We calculated band gaps for 12 crystals that contain silicon with G0W0@HSE06, using VASP, and put the results in the table below. The atomic positions and cells were relaxed with HSE06 first. The mean atomic mass follows directly from the chemical formula, so no calculation was needed for it.

<table>
<tr><th>crystal</th><th>band gap (eV)</th><th>mean atomic mass (u)</th></tr>
<tr><td>SrGaSiH (P3m1)</td><td>1.1</td><td>46.61</td></tr>
<tr><td>ZrHf2SiC4 (P3m1)</td><td>1.8</td><td>65.54</td></tr>
<tr><td>ZnSiAs2 (I-42d)</td><td>1.9</td><td>60.83</td></tr>
<tr><td>MgSiP2 (I-42d)</td><td>2.4</td><td>28.58</td></tr>
<tr><td>SiC (P3m1)</td><td>3.0</td><td>20.05</td></tr>
<tr><td>Zr2TiSiO8 (Cmm2)</td><td>4.4</td><td>32.20</td></tr>
<tr><td>SiPbO4 (F-43m)</td><td>4.5</td><td>49.88</td></tr>
<tr><td>Ti3SiO8 (P3m1)</td><td>6.7</td><td>24.97</td></tr>
<tr><td>SnSiO4 (F-43m)</td><td>7.1</td><td>35.13</td></tr>
<tr><td>Li6SiSn2F18 (P3)</td><td>11.3</td><td>24.04</td></tr>
<tr><td>Li6Si2SnF18 (P3)</td><td>11.9</td><td>20.68</td></tr>
<tr><td>Li2SiF6 (P321)</td><td>13.8</td><td>17.33</td></tr>
</table>

Crystals with a larger band gap mostly have a lower mean atomic mass. SnSiO4 and SiC don't follow the trend. The band gap of SnSiO4 is 7.1 eV, that of SiC 3.0 eV, yet SnSiO4 has the higher mean atomic mass: 35.13 u against 20.05 u. There's a further exception with MgSiP2 and SiPbO4. The band gap of SiPbO4 (4.5 eV) is larger than that of MgSiP2 (2.4 eV), and yet the mean atomic mass of SiPbO4, 49.88 u, is higher than that of MgSiP2, 28.58 u. Of the crystals listed, 3 contain fluorine. Their band gap averages 12.3 eV, against 3.7 eV for the remaining ones. The largest band gap in the table belongs to Li2SiF6, at 13.8 eV, and the smallest to SrGaSiH, at 1.1 eV.